Results for crystals of space group C2/m that contain iron: Poisson's ratio, mean nearest-neighbour distance, longitudinal speed of sound and Debye temperature

We report the calculated Poisson's ratio, mean nearest-neighbour distance, longitudinal speed of sound and Debye temperature of 7 crystals of space group C2/m that contain iron. All values come from MACE-MPA-0 runs in MACE.

| crystal | Poisson's ratio | mean nearest-neighbour distance (Å) | longitudinal speed of sound (km/s) | elastic Debye temperature (K) |
|---|---|---|---|---|
| FeAu3 | 0.392 | 2.7802 | 3.3 | 181.4 |
| Fe3Pd | 0.375 | 2.5749 | 4.5 | 289.9 |
| MnFe2 | 0.216 | 2.4415 | 5.3 | 481.8 |
| MnFeNi2 | 0.255 | 2.5124 | 5.6 | 469.1 |
| Fe2Ni5 | 0.304 | 2.4904 | 5.9 | 466.3 |
| Fe3Ni8Rh | 0.295 | 2.5067 | 6.2 | 491.7 |
| FeNiW4B4 | 0.278 | 2.1000 | 6.6 | 557.5 |

Among these crystals, the mean nearest-neighbour distance of FeAu3 is largest, at 2.7802 Å. That of FeNiW4B4 is smallest, at 2.1000 Å. Crystals with a higher Debye temperature tend to have a smaller mean nearest-neighbour distance. Compared with Fe2Ni5, MnFeNi2 has a higher Debye temperature, 469.1 K against 466.3 K, and nevertheless a larger mean nearest-neighbour distance, 2.5124 Å against 2.4904 Å.